## Calculated maximum zone-centre phonon frequency without LO shift, density and band gap for crystals that contain selenium

Calculations with PBE in the unnamed plane-wave code give the maximum zone-centre phonon frequency without LO shift, density and band gap of 7 crystals that contain selenium. The table collects the results.

```
crystal,structure,"max. phonon at Γ, no LO shift (cm⁻¹)",density (g/cm³),band gap (eV)
Hg5Te3Se2,R3m,151,7.467,0.00
CdHgSeS,P3m1,232,6.219,0.00
TaWSe8,P422,219,7.181,0.00
Mg2Zn2TeSe3,P3m1,317,4.203,0.70
Ca3SiSe,P3m1,321,2.599,0.82
ZrCdSeC,P3m1,734,5.248,0.93
NaLuSe2,R-3m,181,5.886,1.92
```

The density spans a range from 2.599 g/cm³ for Ca3SiSe to 7.467 g/cm³ for Hg5Te3Se2. An inverse trend is visible. Crystals with a higher maximum zone-centre phonon frequency without LO shift mostly show a lower density. Compare CdHgSeS and NaLuSe2. The maximum zone-centre phonon frequency without LO shift of CdHgSeS is higher, at 232 cm⁻¹ against 181 cm⁻¹. Yet its density is higher: 6.219 g/cm³ against 5.886 g/cm³.